### Crystals that contain selenium and their calculated formation energy and mean nearest-neighbour distance

This table contains the formation energy and mean nearest-neighbour distance of 7 crystals that contain selenium. All values were obtained from calculations with PBEsol in VASP 6.6.1.

```
crystal,structure,formation energy (eV/atom),mean nearest-neighbour distance (Å)
Hg5SeS4,Cm,-0.1779,2.56
GeSnSeS,Amm2,-0.3040,2.67
Ag2Sb2TeSe3,I4/mmm,-0.1087,2.83
CrSeO4,C2/c,-0.9118,1.73
Ge4Te3SeS4,R3m,-0.1339,2.54
Zn6TeSeS4,P3m1,-0.6767,2.35
GeSe2,I-42d,-0.2214,2.38
```

A tendency can be observed for the formation energy to be higher in crystals whose mean nearest-neighbour distance is larger, though not without exceptions. The tendency does not hold for GeSnSeS and Ge4Te3SeS4. The mean nearest-neighbour distance is 2.67 Å for GeSnSeS and 2.54 Å for Ge4Te3SeS4, but the formation energy of GeSnSeS, −0.3040 eV/atom, is lower than the −0.1339 eV/atom of Ge4Te3SeS4. The formation energy ranges from −0.9118 eV/atom for CrSeO4 to −0.1087 eV/atom for Ag2Sb2TeSe3. In mean nearest-neighbour distance, Zn6TeSeS4 and GeSe2 are almost equal, at 2.35 Å and 2.38 Å. In formation energy, by contrast, they differ distinctly, at −0.6767 eV/atom and −0.2214 eV/atom.